We calculated the volume per atom and minimum direct gap for 6 crystals that contain carbon and collected the results in the table below. The method was mBEEF, and the program was VASP. Note for beginners: the mean atomic mass was obtained from the chemical formula alone, not from the calculations.

| crystal | structure | volume per atom (Å³) | minimum direct gap (eV) | mean atomic mass (u) |
|---|---|---|---|---|
| Al4SeCN2 | I-42m | 13.021 | 1.01 | 28 |
| Al2CS | P-4m2 | 15.070 | 1.84 | 25 |
| Al2CO | P-4m2 | 11.015 | 1.96 | 20 |
| Al4C3 | R-3m | 11.309 | 2.50 | 21 |
| Al4CN2O | I-42m | 10.702 | 3.21 | 20 |
| SiC | wurtzite | 10.245 | 4.62 | 20 |

Next we compared the volume per atom with the minimum direct gap. Crystals with a larger volume per atom mostly had a smaller minimum direct gap, though not in every case. Not all crystals followed this. Compared with Al4SeCN2, Al2CS had a larger volume per atom, 15.070 Å³ against 13.021 Å³, and still a larger minimum direct gap, 1.84 eV against 1.01 eV.